**Elastic constant C11, elastic constant C13 and Young's modulus of crystals of space group P3m1**

The table lists elastic constant C11, elastic constant C13 and Young's modulus for 10 crystals of space group P3m1, calculated with PET-OMat-S in UPET 0.3.1.

```
crystal       C11 (GPa)  C13 (GPa)  Young's modulus (GPa)
Y3Sc2AlN6        319.28         80                    266
B2AsN            229.49         90                    200
Al3CoCu          214.58         57                    189
Ti2Al9Ni2Cu2     171.30         67                    138
Y2ScAlIn4N8      187.54         89                    124
Be3HgSeS3        111.52         46                     95
TaGe2B           145.92         36                     94
Ga3In3Sb2As4      80.66         26                     63
Hg4Te2SeS         55.46         25                     35
CdPbTeSe          39.22         29                      9
```

A higher Young's modulus generally goes with a higher elastic constant C11 here, though not in every case. Ti2Al9Ni2Cu2 and Y2ScAlIn4N8 go against this: Ti2Al9Ni2Cu2 has the higher Young's modulus (138 GPa against 124 GPa) but the lower elastic constant C11 (171.30 GPa against 187.54 GPa).